### Transverse speed of sound, Poisson's ratio, volume per atom and longitudinal speed of sound of crystals that contain germanium

For 13 crystals that contain germanium we compute the transverse speed of sound, Poisson's ratio, volume per atom and longitudinal speed of sound with PET-MAD-S 1.6, using UPET 0.3.1, and collect the results in the table below.

```
crystal          structure  transverse speed of sound (km/s)  Poisson's ratio  volume per atom (Å³)  longitudinal speed of sound (km/s)
Zr4GeBi7                Pm                             1.991           0.2736                25.814                                3.57
TiTaSi2Ge2              C2                             3.702           0.1970                14.954                                6.03
Zr4GeAs7                Pm                             3.021           0.2453                19.261                                5.20
Si2GeSnC2             P3m1                             3.995           0.2419                15.430                                6.85
Si4GeSnN8               Pm                             4.279           0.3365                11.703                                8.62
Si3Ge5Sn4               Cm                             2.534           0.2698                25.989                                4.51
Si3Ge                 P3m1                             4.126           0.2380                20.773                                7.04
GeSn2Te2Se            P3m1                             1.744           0.2304                29.868                                2.95
Mg2Ge         antifluorite                             3.829           0.1745                21.510                                6.10
GeSnSeS             P4/mmm                             2.343           0.2725                23.710                                4.19
GePb3C2               P3m1                             1.771           0.3006                22.973                                3.32
MgGeO3                 R-3                             4.625           0.2552                 9.712                                8.07
ZnBeGe2As2P2            C2                             3.324           0.2250                19.962                                5.58
```

The volume per atom spans a range from 9.712 Å³ for MgGeO3 to 29.868 Å³ for GeSn2Te2Se. On the whole, the transverse speed of sound falls as the volume per atom rises, although the trend admits exceptions. One exception concerns Si3Ge5Sn4 and GePb3C2: Si3Ge5Sn4 has the larger volume per atom, 25.989 Å³ compared with 22.973 Å³, but its transverse speed of sound, 2.534 km/s, is higher than the 1.771 km/s of GePb3C2.